The following table collects the calculated density of states near the Fermi level, substitution energy and distance to the site's neighbours of 17 point defects in crystals that contain selenium. The calculations were carried out in VASP at the PBE+D3(BJ) level.

```
crystal,crystal structure,defect,DOS within 0.4 eV of the Fermi level (states/eV per atom),substitution energy (eV),mean distance to neighbours (Å)
Sn2TeSeS2,P3m1,"Sb-doped, −2% biaxial strain in the (0001) plane, cell of 24 atoms",0.299,0.1,2.96
NbWTe2Se2,P3m1,"Sb-doped, cell of 24 atoms",0.458,0.8,2.93
PtSnSe3S,P3m1,"Sb-doped, cell of 24 atoms",0.231,1.2,2.87
TaSn2Se6,P-3m1,"Bi-doped, cell of 36 atoms",0.322,1.0,2.81
TaNbTe2Se2,P-6m2,"Sb-doped, cell of 24 atoms",0.748,1.8,2.80
Ta2W2TeSe7,Cm,"I-doped, cell of 24 atoms",0.394,0.1,2.77
Zr2Pt3Se8S2,P-3m1,"Cl-doped, cell of 45 atoms",0.211,-0.2,2.72
Hf2Te2SeS,P3m1,"Cl-doped, cell of 24 atoms",0.454,-0.1,2.70
ZrTiSe2S2,Pm,"As-doped, cell of 24 atoms",0.255,2.2,2.61
TaNbW2Se8,Pmm2,"As-doped, cell of 24 atoms",0.418,1.7,2.59
TaSe2,P6_3/mmc,"As-doped, cell of 24 atoms",0.663,1.6,2.58
TaPtSeS3,P3m1,"Cl-doped, cell of 24 atoms",0.410,0.8,2.52
HfTeSe,P3m1,"P-doped, cell of 27 atoms",0.206,1.2,2.51
ReSnSeS3,P3m1,"W-doped, cell of 24 atoms",0.460,-1.0,2.45
TaWSe4,P-6m2,"P-doped, cell of 24 atoms",0.472,1.2,2.42
Pb2Se2C,I-4m2,"N-doped, cell of 25 atoms",0.334,-1.3,2.36
NbSnSe2S2,P3m1,"N-doped, cell of 24 atoms",0.327,1.0,2.03
```

The density of states near the Fermi level gives no reliable indication of the distance to the site's neighbours in this set. The density of states near the Fermi level hardly distinguishes Bi-doped TaSn2Se6 from N-doped NbSnSe2S2 (0.322 states/eV per atom against 0.327 states/eV per atom). The distance to the site's neighbours, however, is 2.81 Å for Bi-doped TaSn2Se6 and 2.03 Å for N-doped NbSnSe2S2. The energies listed are those of neutral defects, referred to the pure elements for the atoms added or removed.